Crystals of space group P1: calculated effective hole mass and band gap

The following table summarizes calculated effective hole mass and band gap for 10 crystals of space group P1. The calculations employed PBEsol as implemented in the unnamed code.

\begin{tabular}{lrr}
\hline
crystal & hole mass (mₑ) & band gap (eV) \\
\hline
ZrHf2Si3O12 & 2.457 & 4.73 \\
Ba3SrMo4O16 & 3.198 & 3.95 \\
ScAlGa4In2O12 & 0.897 & 2.16 \\
Ta3VO10 & 3.945 & 2.04 \\
Zn3Be2CdTe6 & 0.241 & 1.66 \\
PdPt3Te2Se2S4 & 0.702 & 0.86 \\
Pd3PtTe2Se2S4 & 0.684 & 0.78 \\
Zn2Cd3HgTe6 & 0.113 & 0.50 \\
ZnGa2CdCu2S6 & 0.318 & 0.45 \\
Zn2HgSe3 & 0.471 & 0.30 \\
\hline
\end{tabular}

Among the crystals considered, ZrHf2Si3O12 has the largest band gap (4.73 eV), while Zn2HgSe3 has the smallest (0.30 eV). The band gap generally follows the effective hole mass, being larger in crystals whose effective hole mass is larger.

This tendency is not without exceptions. Although Ta3VO10 has the larger effective hole mass (3.945 mₑ against 2.457 mₑ for ZrHf2Si3O12), its band gap of 2.04 eV is smaller than that of ZrHf2Si3O12, 4.73 eV. The 4 crystals that contain oxygen have a mean band gap of 3.22 eV, compared with 0.76 eV for the remaining entries.